# Crystals that contain copper: band gaps

For 12 crystals that contain copper, the band gaps were calculated in FLEUR with PBE. The results are tabulated here. All structures had been relaxed with PBE+D3(BJ) prior to the calculations. Mean atomic mass: from the formula, not computed.

| crystal | band gap (eV) | mean atomic mass (u) |
|---|---|---|
| AlCuBr4 (C2/m) | 1.232 | 68.4 |
| YCuCl2F2 (P4mm) | 0.830 | 43.6 |
| LuCuCl2F2 (P4mm) | 0.649 | 57.9 |
| AlCuF4 (Cmmm) | 0.622 | 27.8 |
| CuSbCl4 (C2/m) | 0.612 | 54.5 |
| GaCuBr4 (C2/m) | 0.364 | 75.5 |
| InCuBr4 (C2/m) | 0.359 | 83.0 |
| ScCuBr4 (C2/m) | 0.339 | 71.4 |
| CuAuICl (Pmm2) | 0.190 | 105.7 |
| GaCuF4 (Cmmm) | 0.000 | 34.9 |
| CuSe3 (P4/mmm) | 0.000 | 75.1 |
| CuSnO2 (P4mm) | 0.000 | 53.6 |

Sorting by the band gap gives no recognizable order in the mean atomic mass. Along AlCuBr4 1.232 eV, GaCuBr4 0.364 eV, InCuBr4 0.359 eV, one element moves down its group and the band gap drops each time.